**Table of crystals of three elements with their band gaps**

The following table collects calculated band gaps for 10 crystals of three elements. We obtain them with LDA in Elk 10.4.9. We use crystal structures that PBEsol relaxed beforehand. We take the mean atomic mass from the chemical formula. No calculation is needed for it.

| crystal | mean atomic mass (u) | band gap (eV) |
|---|---|---|
| AlBN2 (P3m1) | 16.5 | 4.1 |
| LiNbO3 (Amm2) | 29.6 | 2.4 |
| Y2GaN3 (P3m1) | 48.3 | 1.0 |
| LiCdP (half-Heusler) | 50.1 | 0.5 |
| ZrCo2Si2 (I4/mmm) | 53.1 | 0.0 |
| ZrInN2 (P4/mmm) | 58.5 | 0.0 |
| Ca2TeSe (P4/mmm) | 71.7 | 1.5 |
| LaRh3B (Pm-3m) | 91.7 | 0.0 |
| CdSnSe2 (R-3m) | 97.3 | 0.0 |
| LuPtBi (half-Heusler) | 193.0 | 0.0 |

In most cases, a crystal with a larger band gap shows a lower mean atomic mass. Compare Ca2TeSe with LiCdP: the band gap is 1.5 eV for Ca2TeSe and 0.5 eV for LiCdP, while the mean atomic mass is 71.7 u and 50.1 u. So the crystal with the larger band gap here has the higher mean atomic mass.